### Calculated density, lattice parameter c and formation energy of crystals of space group I4_1/amd that contain selenium

For 7 crystals of space group I4_1/amd that contain selenium we computed the density, lattice parameter c and formation energy at the SevenNet-0 level in SevenNet. The results are given in the following table.

```
crystal	density (g/cm³)	c (Å)	formation energy (eV/atom)
MnCdSe2	6.15	11.20	-0.4257
MnPbSe2	7.05	11.66	-0.4654
LiFeSe2	5.19	10.90	-0.5422
ZrSiSe4	4.69	7.92	-0.6840
LuVSe4	5.51	7.64	-0.8939
TiSe2	4.96	10.53	-1.0037
CaMnSe2	4.52	11.41	-1.1796
```

Broadly speaking, the crystals whose density is higher are also the ones whose formation energy is higher. One exception is MnPbSe2 compared with MnCdSe2: MnPbSe2 has the higher density of the two (7.05 g/cm³ against 6.15 g/cm³), yet its formation energy is lower (-0.4654 eV/atom against -0.4257 eV/atom). The formation energy is highest for MnCdSe2 (-0.4257 eV/atom) and lowest for CaMnSe2 (-1.1796 eV/atom).